## Crystals that contain scandium and their minimum direct gap, formation energy, density and mean nearest-neighbour distance

This table collects calculated minimum direct gap, formation energy, density and mean nearest-neighbour distance for 16 crystals that contain scandium, obtained with r2SCAN+D3(BJ)-ATM as implemented in the unnamed plane-wave code.

| crystal | structure | minimum direct gap (eV) | formation energy (eV/atom) | density (g/cm³) | mean nearest-neighbour distance (Å) |
|---|---|---|---|---|---|
| Sc2AlInN4 | Cm | 1.9 | -1.38 | 5.498 | 2.1545 |
| CuScO2 | P6_3/mmc | 2.6 | -2.61 | 4.625 | 1.8914 |
| ScInN2 | P4/mmm | 1.4 | -1.06 | 6.519 | 2.2795 |
| LaSc2BiO6 | R3 | 3.4 | -3.22 | 6.605 | 2.1266 |
| Sc3InO6 | R-3 | 4.7 | -3.36 | 4.831 | 2.0662 |
| Sc2SiGeO7 | Cm | 5.2 | -3.13 | 3.840 | 1.7441 |
| ScAlN2 | P4/mmm | 1.1 | -1.68 | 4.176 | 2.1478 |
| LaScAl2O6 | P4/mmm | 2.9 | -3.42 | 5.504 | 1.9793 |
| YSc2AlN4 | Cm | 1.7 | -1.85 | 4.729 | 2.1368 |
| ScAlO3 | R3c | 5.4 | -3.58 | 4.112 | 1.9064 |
| Sc2TaNbO8 | Cmmm | 2.8 | -3.39 | 5.763 | 1.9914 |
| ScAuO2 | P6_3/mmc | 2.3 | -2.45 | 8.303 | 2.0589 |
| LaLuSc2O6 | R3 | 4.9 | -3.84 | 6.410 | 2.1059 |
| YSc2N3 | Cmcm | 0.5 | -2.11 | 4.909 | 2.2395 |
| ScHfTaO6 | P4_2nm | 4.0 | -3.59 | 7.679 | 2.0102 |
| ScGaO3 | R3c | 4.8 | -2.96 | 5.129 | 1.9538 |

For formation energy, the extremes are ScInN2 with -1.06 eV/atom and LaLuSc2O6 with -3.84 eV/atom. Crystals with a higher formation energy mostly have a smaller minimum direct gap.

For Sc2SiGeO7 and LaScAl2O6, the tendency is reversed. Although Sc2SiGeO7 has the higher formation energy (-3.13 eV/atom against -3.42 eV/atom), its minimum direct gap of 5.2 eV is larger than that of LaScAl2O6, 2.9 eV. The 11 crystals that contain oxygen have a mean formation energy of -3.23 eV/atom, while the others average -1.62 eV/atom.